**Results for crystals of space group C2 that contain oxygen: formation energy and net spin moment per atom**

Below are the formation energy and net spin moment per atom of 14 crystals of space group C2 that contain oxygen. All values were calculated with PBE+U using VASP 6.6.1.

| crystal | formation energy (eV/atom) | net moment per atom (μB) |
|---|---|---|
| SrNi3Si4O12 | -2.668 | 0.3 |
| RbCoGe3O8 | -1.963 | 0.0 |
| Mn11HgO16 | -1.940 | 0.2 |
| LiV5Cu6O12 | -1.632 | 0.3 |
| V8ZnCo3O16 | -2.262 | 0.1 |
| Mn5Be3Co4O16 | -1.938 | 0.2 |
| Li5Mn7O12 | -2.118 | 1.2 |
| Sr4Cr6MoO16 | -2.384 | 0.0 |
| SrNi2B2O7 | -2.122 | 0.0 |
| MgMn9Zn2O16 | -2.092 | 0.2 |
| CrSb6P2O16 | -2.035 | 0.1 |
| V3Mn9O16 | -2.140 | 0.1 |
| CaYCo4O7 | -2.079 | 0.0 |
| Cs2VMo3O12 | -2.222 | 0.1 |

Formation energy ranges from -2.668 eV/atom for SrNi3Si4O12 to -1.632 eV/atom for LiV5Cu6O12. Across the table, knowing the formation energy of a crystal says little about its net spin moment per atom.

Averaged over the 3 crystals that contain strontium, the formation energy is -2.391 eV/atom. For the rest it is -2.038 eV/atom. A similar formation energy does not imply a similar net spin moment per atom: Li5Mn7O12 and CaYCo4O7 have -2.118 eV/atom and -2.079 eV/atom, but 1.2 μB and 0.0 μB. Whether every crystal listed here can actually be made is not settled by these calculations. Some are known only on paper.